The table below lists the maximum atomic spin moment and gap between filled and empty levels of 11 point defects in crystals that contain oxygen, all calculated with HSE06@PBE in GPAW 26.7.0. For the geometry, the structures were taken as relaxed earlier with r2SCAN.

```
crystal	crystal structure	defect	max. spin moment of an atom (μB)	gap between filled and empty levels (eV)
SiGe3O8	Cmmm	As-doped, cell of 24 atoms	0.3	1.31
Mg2ZnCdS2O2	Pm	12.5% N	0.2	1.41
YTaO4	P2/c	Y-on-Ta antisite, cell of 24 atoms	0.3	1.75
SiGeO4	Cm	25% B	0.3	1.86
Mg2Sn3O8	P6_3mc	Mg vacancy (4-fold site), cell of 25 atoms	0.4	1.92
SnSiO4	C222_1	Sn vacancy, cell of 23 atoms	0.5	2.31
Sr3P2O8	R-3m	3.12% F	0.3	2.75
KBe2BO3F2	R32	Cl-doped, cell of 36 atoms	0.1	2.83
Ta2O5	C2/m	25% Sn	0.3	3.10
HfGe3O8	Cmmm	12.5% N	0.3	3.42
CaCO3	R-3c	N-doped, cell of 40 atoms	0.3	3.45
```

In this set of crystals, the gap between filled and empty levels does not tell us much about the maximum atomic spin moment. The two show no clear connection. Looking down the column, N-doped CaCO3 has the largest gap between filled and empty levels in the table (3.45 eV), while As-doped SiGe3O8 has the smallest (1.31 eV). Splitting the table into two groups helps. Those that contain silicon, 3 crystals in all, average 1.83 eV in gap between filled and empty levels, compared with 2.58 eV for the rest.